# Calculated density of states near the Fermi level, work function and mean nearest-neighbour distance of films with (0001) faces

This table holds 10 films with (0001) faces. The density of states near the Fermi level, work function and mean nearest-neighbour distance shown for each were calculated with PBEsol in VASP.

| crystal | crystal structure | film | DOS within 0.2 eV of the Fermi level (states/eV per atom) | work function (eV) | mean nearest-neighbour distance (Å) |
|---|---|---|---|---|---|
| ZrCu2P2(0001) | P-3m1 | 12.2 Å | 0.2 | 4.6 | 2.32 |
| Sc2S2O(0001) | – | 7 Å, S at the surface | 0.2 | 5.6 | 2.32 |
| Au(0001) | P6_3/mmc | 12.0 Å | 0.3 | 5.4 | 2.87 |
| Mg3Sn(0001) | P6_3/mmc | 10.3 Å | 0.4 | 3.7 | 3.09 |
| Al2Cu2Ir(0001) | – | 10 Å, Ir at the surface | 0.6 | 4.8 | 2.42 |
| TaSi2(0001) | P6_222 | 6.6 Å | 0.8 | 4.3 | 2.59 |
| Nb2WMo2(0001) | R-3m | 9.2 Å | 0.9 | 4.0 | 2.62 |
| Mn3Sn(0001) | P6_3/mmc | 4.2 Å | 1.4 | 4.5 | 2.53 |
| Ti3Pb(0001) | P6_3/mmc | 4.7 Å | 2.0 | 4.2 | 2.74 |
| Sc(0001) | hcp | 12.7 Å | 2.5 | 3.5 | 3.12 |

In most cases, the crystals whose density of states near the Fermi level is higher are those whose work function is smaller. Not every pair fits. The work function of Mn3Sn(0001) is larger than that of Mg3Sn(0001) (4.5 eV against 3.7 eV), although the density of states near the Fermi level of Mn3Sn(0001) is higher (1.4 states/eV per atom against 0.4 states/eV per atom).